This table lists the densities of states near the Fermi level of 17 crystals that contain silicon. The values were calculated with r2SCAN in GPAW 26.7.0. The calculations did not produce the mean atomic mass. It was worked out from the formula.

| crystal | structure | DOS within 0.2 eV of the Fermi level (states/eV per atom) | mean atomic mass (u) |
|---|---|---|---|
| Si3Ge2C | P3m1 | 0.09 | 40 |
| TiNbSi4 | F222 | 0.25 | 42 |
| Co2Si | P6_3/mmc | 0.74 | 49 |
| LaTi3Si4 | Pm | 0.54 | 49 |
| ZrNiSi2 | Pmc2_1 | 0.54 | 52 |
| HfTiSi3Ge | C2 | 0.32 | 64 |
| MoSiGe | Fdd2 | 0.23 | 66 |
| Si2Ge5Sn | P3m1 | 0.05 | 67 |
| LuMn2Si2 | I4/mmm | 0.53 | 68 |
| TaWMoSi6 | Fmm2 | 0.26 | 70 |
| ZrNbSiGe | Pmmm | 0.54 | 71 |
| Ni3PtSi2Ge2 | Pm | 0.29 | 72 |
| NbWSi3Ge | Amm2 | 0.25 | 72 |
| HfTi2IrSi4 | Pm | 0.46 | 72 |
| NiPtSiGe | P2_1/m | 0.36 | 89 |
| Ta2WSi4Ge | Pmm2 | 0.45 | 91 |
| SiPb2C | Cm | 0.34 | 114 |

Knowing the density of states near the Fermi level of a crystal in this table does not help much to guess its mean atomic mass. A mean density of states near the Fermi level of 0.29 states/eV per atom is found for the 9 crystals that contain germanium. The remaining crystals give a mean of 0.46 states/eV per atom. Of all crystals in the table, Co2Si has the highest density of states near the Fermi level, at 0.74 states/eV per atom. Si2Ge5Sn has the lowest density of states near the Fermi level, at 0.05 states/eV per atom.